For 13 films that contain oxygen, the surface energy, work function and band gap were calculated with PBEsol using VASP. The results are given in the table below.

| crystal | crystal structure | film | surface energy (J/m²) | work function (eV) | band gap (eV) |
|---|---|---|---|---|---|
| NiO(101) | P4_2/mmc | 9.7 Å | 1.2 | 5.1 | 0.0 |
| TiNbO4(100) | Cmmm | 6.6 Å | 0.6 | 4.7 | 0.0 |
| VO2(001) | P4_2/mnm | 4.2 Å | 1.6 | 4.8 | 0.0 |
| TiCuO2(11-20) | R-3m | 5.8 Å | 1.2 | 3.4 | 0.0 |
| TiIrO4(010) | P2_1/c | 4.8 Å | 1.5 | 6.2 | 0.0 |
| FeCoO2(110) | P4/mmm | 8.5 Å | 0.6 | 4.2 | 0.0 |
| SrRuO3(001) | Pnma | 5.5 Å | 1.1 | 4.3 | 0.0 |
| TiRuO4(010) | Cmmm | 6.6 Å | 0.7 | 5.6 | 0.0 |
| SrCuO2(001) | Cmcm | 5.9 Å | 1.1 | 3.4 | 0.0 |
| Pt2GeCO2(010) | Pc | 16.2 Å | 1.0 | 4.7 | 0.0 |
| Gd2BiO2(101) | I4/mmm | 7.4 Å | 1.0 | 2.7 | 0.0 |
| Ti2NbWO8(001) | Immm | 10.2 Å | 0.8 | 4.3 | 0.0 |
| V2CO(11-20) | R-3m | 5.9 Å | 2.6 | 3.9 | 0.0 |

Within this table, the work function could not be predicted from the surface energy.